## Band gap and effective electron mass of crystals of two elements

The table lists the band gap and effective electron mass of 11 crystals of two elements, calculated with PBEsol in VASP.

```
crystal,band gap (eV),electron mass (mₑ)
CdP2 (I4_122),0.670,0.29
ZnO (wurtzite),0.681,0.13
BaS2 (I4/mmm),1.117,0.50
Ag2S (Pn-3m),1.658,0.36
Ga2O3 (Cmc2_1),2.507,0.33
BeSe (wurtzite),3.082,0.39
TiO2 (P3_221),3.389,1.15
CO2 (P6_3/mmc),3.933,0.79
HfO2 (P3_121),4.534,0.62
Al2O3 (Ia-3),5.295,0.38
SiO2 (P6_3/mmc),5.471,0.59
```

Of all entries, TiO2 has the largest effective electron mass, at 1.15 mₑ, and ZnO the smallest, at 0.13 mₑ. On the whole, sorting by effective electron mass also sorts by band gap, with some departures. An exception: TiO2, with effective electron mass 1.15 mₑ, has a band gap of 3.389 eV, while Al2O3, with effective electron mass 0.38 mₑ, has 5.295 eV. So TiO2 has the larger effective electron mass, but its band gap is smaller.

Band gaps from PBEsol are usually smaller than measured ones.